Calculated values of effective electron mass and minimum direct gap across crystals that contain aluminium

The table below lists the calculated effective electron mass and minimum direct gap of 9 crystals that contain aluminium. All values were obtained with PBE in FLEUR MaX-R8.1. Before these calculations, the structures had been relaxed with LDA.

| crystal | structure | electron mass (mₑ) | minimum direct gap (eV) |
|---|---|---|---|
| YAlN2 | P-6m2 | 0.160 | 0.55 |
| InAlSb2 | P-4m2 | 0.051 | 0.70 |
| AlInCu2O4 | C2/m | 0.541 | 1.30 |
| Sc2AlInN4 | P2/m | 0.501 | 1.51 |
| Al2AsP | R3m | 0.316 | 2.23 |
| AlInO3 | R32 | 0.278 | 3.08 |
| YAlO3 | P3m1 | 0.391 | 3.35 |
| La2AlGaO6 | P4/mmm | 0.571 | 3.66 |
| ScAlO3 | R32 | 1.850 | 4.62 |

The minimum direct gap ranges from 0.55 eV for YAlN2 up to 4.62 eV for ScAlO3. In general, the effective electron mass is larger where the minimum direct gap is larger, although the trend is not strict. The trend does not hold for AlInO3 and AlInCu2O4. Although the minimum direct gap of AlInO3, 3.08 eV, is larger than that of AlInCu2O4, 1.30 eV, its effective electron mass is smaller, at 0.278 mₑ against 0.541 mₑ. The 5 crystals that contain oxygen have a mean minimum direct gap of 3.20 eV, while the others average 1.25 eV.